Data set: crystals of three elements and their formation energy, volume per atom and density

This exercise uses calculated data for 10 crystals of three elements. The table gives formation energy, volume per atom and density, obtained with optB88-vdW in VASP. The calculations do not produce the mean atomic mass. That value is fixed by the composition of each crystal.

```
crystal   structure  formation energy (eV/atom)  mean atomic mass (u)  volume per atom (Å³)  density (g/cm³)
NbSbCl         P3m1                      −0.600                 83.37                22.758              6.1
GeSnS4         P2/m                      −0.433                 53.26                21.830              4.1
Ge2Sn5C3       P3m1                       0.616                 77.48                21.353              6.0
In2Ag9Au       Cmmm                      −0.034                116.45                18.432             10.5
In4PN3        P-43m                       0.048                 66.53                18.297              6.0
Co3Pb2S2       R-3m                      −0.302                 93.62                16.937              9.2
CoNiS3          R-3                      −0.526                 42.76                14.651              4.8
NiIrSi2        Pmm2                      −0.412                 76.77                12.991              9.8
PbB2C2       I4/mcm                       0.278                 50.57                12.414              6.8
ScBN2         P-6m2                      −0.077                 20.95                11.109              3.1
```

We look for a trend between the volume per atom and the formation energy. This table shows none.